# Mean nearest-neighbour distance and surface energy across films with (001) faces

The table below lists 15 films with (001) faces with their mean nearest-neighbour distance and surface energy, all calculated with LDA in GPAW.

\begin{tabular}{lrrrr}
\hline
crystal & crystal structure & film & mean nearest-neighbour distance (Å) & surface energy (J/m²) \\
\hline
CuS2(001) & Pa-3 & 8.6 Å & 2.1357 & 0.4 \\
Co2SiGe(001) & P2\_1 & 17.8 Å & 2.2819 & 2.4 \\
YN(001) & rock salt & 12.1 Å & 2.3294 & 1.2 \\
Si(001) & I4\_1/amd & 4.0 Å & 2.3840 & 1.1 \\
RuGe(001) & P2\_13 & 9.6 Å & 2.4348 & 2.0 \\
TiSi2(001) & Cmcm & 7.1 Å & 2.4369 & 2.0 \\
HfSi(001) & Pnma & 12.9 Å & 2.5289 & 2.7 \\
LiZn(001) & Fd-3m & 8.9 Å & 2.5309 & 1.1 \\
Ga2Cu(001) & P4/mmm & 11.5 Å & 2.5601 & 1.2 \\
RhRu2(001) & C2/c & 10.6 Å & 2.5726 & 3.0 \\
LiBr(001) & rock salt & 10.8 Å & 2.5904 & 0.2 \\
Pt(001) & fcc & 3.9 Å & 2.6799 & 2.4 \\
Ta3Nb2(001) & C2/m & 10.3 Å & 2.7085 & 2.7 \\
SnSe(001) & rock salt & 11.9 Å & 2.7420 & 0.3 \\
Al(001) & fcc & 16.1 Å & 2.8003 & 1.2 \\
\hline
\end{tabular}

For the surface energy, the two extremes are RhRu2(001), at 3.0 J/m², and LiBr(001), at 0.2 J/m². The mean nearest-neighbour distance does not follow the surface energy in any clear way across this table.